**Computed electron affinity, minimum direct gap and ionisation energy across single layers that contain sulfur**

I run LDA calculations in GPAW for 8 single layers that contain sulfur, and the table shows the resulting electron affinity, minimum direct gap and ionisation energy. For the structures, I rely on relaxations done with r2SCAN before the present calculations.

| crystal | electron affinity (eV) | minimum direct gap (eV) | ionisation energy (eV) |
|---|---|---|---|
| VReS4 | 4.8 | 1.3 | 5.80 |
| Al3Se2S | 4.2 | 1.9 | 6.06 |
| ZrSeS | 5.4 | 0.8 | 6.16 |
| HfTiS4 | 5.9 | 0.4 | 6.29 |
| SnSeS | 5.5 | 1.0 | 6.39 |
| HfSnS4 | 6.5 | 0.8 | 6.75 |
| ZrHfSn2S8 | 5.6 | 1.5 | 6.80 |
| CdMoSO6 | 6.2 | 2.8 | 8.92 |

- Crystals with a larger electron affinity mostly have a higher ionisation energy as well, though not without exception.
- Against this tendency, VReS4 has a larger electron affinity than Al3Se2S (4.8 eV against 4.2 eV) and yet a lower ionisation energy (5.80 eV against 6.06 eV).
- The ionisation energy ranges from 5.80 eV for VReS4 up to 8.92 eV for CdMoSO6.